For 15 crystals that contain barium, the mean nearest-neighbour distance and band gap were calculated with MS-B86bl using VASP 6.6.1 and are given below. The column with the mean atomic mass follows from the formula alone.

| crystal | mean nearest-neighbour distance (Å) | mean atomic mass (u) | band gap (eV) |
|---|---|---|---|
| BaSe (CsCl type) | 3.470 | 108 | 1.67 |
| BaBr2 (fluorite) | 3.400 | 99 | 5.37 |
| Ba3SeS2 (P-3m1) | 3.260 | 93 | 2.53 |
| BaSrO2 (P4/mmm) | 2.708 | 64 | 2.62 |
| BaPbO3 (cubic perovskite) | 2.354 | 79 | 0.00 |
| BaSnO3 (cubic perovskite) | 2.256 | 61 | 0.88 |
| Ba2IrO4 (I4/mmm) | 2.229 | 76 | 0.00 |
| BaNbO3 (cubic perovskite) | 2.228 | 56 | 0.00 |
| Ba2CuO3 (Immm) | 2.212 | 64 | 0.00 |
| Ba2TiNbO6 (Fm-3m) | 2.203 | 51 | 0.00 |
| Ba2ZrTiO6 (Fm-3m) | 2.197 | 51 | 2.65 |
| Ba2HfTiO6 (Fm-3m) | 2.194 | 60 | 2.71 |
| Ba2TiSnO6 (Fm-3m) | 2.187 | 54 | 2.99 |
| BaRuO3 (cubic perovskite) | 2.186 | 57 | 0.00 |
| BaTiO3 (R3m) | 2.083 | 47 | 2.55 |

A similar band gap does not imply a similar mean atomic mass: Ba3SeS2 and BaTiO3 have 2.53 eV and 2.55 eV in the first, but 93 u and 47 u in the second. In this table, the band gap and the mean atomic mass show no clear relation. Averaged over the 12 crystals that contain oxygen, the band gap is 1.20 eV, compared with 3.19 eV for the rest.